Densities of states near the Fermi level of crystals of space group P-6

The table lists the densities of states near the Fermi level of 6 crystals of space group P-6, calculated with SCAN in VASP 6.6.1. Structural relaxation preceded the calculations and was carried out with r2SCAN. The mean atomic mass requires no calculation, since it is fixed by the chemical formula.

```json
[
  {"crystal": "Pt6Si2Pb", "mean atomic mass (u)": 159.3, "DOS within 0.2 eV of the Fermi level (states/eV per atom)": 0.185},
  {"crystal": "Ba2CuS3", "mean atomic mass (u)": 72.4, "DOS within 0.2 eV of the Fermi level (states/eV per atom)": 1.024},
  {"crystal": "TiPt6Si2", "mean atomic mass (u)": 141.6, "DOS within 0.2 eV of the Fermi level (states/eV per atom)": 0.202},
  {"crystal": "Ba2CuTe3", "mean atomic mass (u)": 120.2, "DOS within 0.2 eV of the Fermi level (states/eV per atom)": 0.950},
  {"crystal": "Pt6Si2Ge", "mean atomic mass (u)": 144.4, "DOS within 0.2 eV of the Fermi level (states/eV per atom)": 0.189},
  {"crystal": "Ba2CuSe3", "mean atomic mass (u)": 95.9, "DOS within 0.2 eV of the Fermi level (states/eV per atom)": 0.994}
]
```

- The lowest density of states near the Fermi level in the table is that of Pt6Si2Pb (0.185 states/eV per atom), and the highest density of states near the Fermi level is that of Ba2CuS3 (1.024 states/eV per atom).
- Sorting by mean atomic mass gives precisely the reverse of the sequence obtained by sorting by density of states near the Fermi level.
- Along Ba2CuS3 1.024 states/eV per atom, Ba2CuSe3 0.994 states/eV per atom, Ba2CuTe3 0.950 states/eV per atom, where one element descends its group in the periodic table, every step lowers the density of states near the Fermi level.